Calculated formation energies of crystals that contain ruthenium

The formation energies of 11 crystals that contain ruthenium were calculated with GPAW at the PBEsol level and are collected in the table. The mean atomic mass is not a calculated result but follows from the formula.

```
crystal     structure  formation energy (eV/atom)  mean atomic mass (u)
Ni2PtRh2Ru       C2/m                      0.0601                   103
FeRu             C2/m                      0.0538                    78
MgRuO3            R-3                     -1.6306                    35
Ru4Ge3Pb           R3                     -0.0531                   104
FeRuBi2O6        R-3m                     -1.0308                    67
CoNiPt4Ru2       R-3m                      0.2965                   138
Al6CuRu5         Cmmm                     -0.6038                    61
ScRuGe          P-62m                     -0.8265                    73
ZrRuP            Pnma                     -1.2194                    74
RuPb2          rutile                      0.2775                   172
IrRuSiGe       Pmn2_1                     -0.4937                    99
```

In most cases a crystal with a higher formation energy also has a higher mean atomic mass. Not every pair fits. Al6CuRu5 has a formation energy of -0.6038 eV/atom and ZrRuP one of -1.2194 eV/atom, yet the mean atomic mass of Al6CuRu5 (61 u) is lower than that of ZrRuP (74 u). The highest formation energy belongs to CoNiPt4Ru2 (0.2965 eV/atom), the lowest formation energy to MgRuO3 (-1.6306 eV/atom).